# Table of density, bulk modulus and formation energy for crystals that contain arsenic

The table below lists the density, bulk modulus and formation energy of 10 crystals that contain arsenic, all of which I calculated with r2SCAN+rVV10 in the unnamed plane-wave code.

| crystal | structure | density (g/cm³) | bulk modulus (GPa) | formation energy (eV/atom) |
|---|---|---|---|---|
| Cd2AsI | P3m1 | 5.363 | 29.4 | −0.3927 |
| In3As2P | Imm2 | 5.343 | 63.6 | −0.3551 |
| In3As2P | P3m1 | 5.343 | 63.7 | −0.3491 |
| In6SbAs2P3 | P31m | 5.254 | 61.6 | −0.2998 |
| AlGaSbAs | R3m | 4.764 | 65.3 | −0.3503 |
| Al2GaAs3 | Cmc2_1 | 4.256 | 76.6 | −0.5414 |
| MgSiAs2 | I-42d | 3.619 | 67.1 | −0.4092 |
| Al4As3P | Amm2 | 3.412 | 80.9 | −0.6341 |
| Al3As2P | P3m1 | 3.302 | 82.0 | −0.6430 |
| MgSiAsP | I2_12_12_1 | 2.999 | 73.2 | −0.4591 |

The highest density in the table belongs to Cd2AsI (5.363 g/cm³), the lowest to MgSiAsP (2.999 g/cm³). I see a general tendency for the density to be lower in crystals whose bulk modulus is higher. Al4As3P has a higher bulk modulus than MgSiAsP (80.9 GPa against 73.2 GPa), yet its density is higher: 3.412 g/cm³ against 2.999 g/cm³.